**Calculated values of gap between filled and empty levels and change in volume per atom: point defects in crystals that contain strontium**

The table lists the gap between filled and empty levels and change in volume per atom of 7 point defects in crystals that contain strontium, calculated with r2SCAN in the unnamed plane-wave code.

| crystal | crystal structure | defect | gap between filled and empty levels (eV) | change in volume (%) |
|---|---|---|---|---|
| SrWO4 | I4_1/a | 10% Lu | 0.000 | -2.38 |
| SrCaSb | I4/mmm | Si-doped, cell of 30 atoms | 0.000 | -1.38 |
| SrCuSeF | P4/nmm | 25% Na | 0.000 | -0.15 |
| SrSc2O4 | Cmcm | K-doped, cell of 42 atoms | 0.116 | 0.55 |
| Sr4TaAlO8 | C2/m | 6.25% N | 1.299 | 0.75 |
| Sr2NbAlO6 | Fm-3m | Ga-doped, cell of 40 atoms | 3.559 | 1.00 |
| Sr2TiO4 | I4/mmm | 2.78% Se | 2.054 | 2.41 |

On the whole, the gap between filled and empty levels tends to be larger where the change in volume per atom is larger. Sr2TiO4 with 2.78% Se and Ga-doped Sr2NbAlO6 run against this trend. The change in volume per atom of Sr2TiO4 with 2.78% Se is larger (2.41 % versus 1.00 %), while its gap between filled and empty levels is smaller (2.054 eV versus 3.559 eV).